# Crystals of three elements: density, volume per atom and minimum direct gap

This table covers 16 crystals of three elements. For each crystal it gives the density, volume per atom and minimum direct gap. The values come from calculations with HISS+SOC, run in the unnamed code.

```
crystal,structure,density (g/cm³),volume per atom (Å³),minimum direct gap (eV)
GaInTe2,I4/mcm,5.96,30.65,0.299
Mg5ZnTe6,P-31m,5.13,25.70,0.524
PbSeS,P4/mbm,7.02,25.09,1.011
AlIn3As4,P3m1,5.26,26.50,1.144
BaW2S6,C2/m,5.16,24.93,1.895
Ga5As4P,Imm2,5.15,21.91,2.021
Al5As4P,Imm2,3.49,22.16,2.355
AlIn3P4,P3m1,4.30,23.91,2.357
MgBi2O6,C2/m,7.51,13.22,2.676
CuBSe2,I-42d,5.74,16.80,2.710
GaCuS2,I-42d,4.39,18.68,2.876
SrW2O6,C2/m,7.36,13.83,3.127
MgSb2O6,C2/m,5.56,12.07,4.616
HfSn3O8,Cmmm,7.67,11.96,5.130
MgAs2O6,C2/m,4.05,12.31,6.246
MgNb2O6,C2/m,4.63,12.20,6.497
```

No crystal in the table has a volume per atom above that of GaInTe2, which is 30.65 Å³. None has a volume per atom below that of HfSn3O8, which is 11.96 Å³. In most cases, the crystal with the larger minimum direct gap has the smaller volume per atom. AlIn3P4 and Ga5As4P form an exception. AlIn3P4 has the larger minimum direct gap of the two, with 2.357 eV against 2.021 eV. Its volume per atom, however, is larger, with 23.91 Å³ against 21.91 Å³. Going down the group in MgAs2O6 12.31 Å³, MgSb2O6 12.07 Å³, MgBi2O6 13.22 Å³, the volume per atom neither rises nor falls all the way.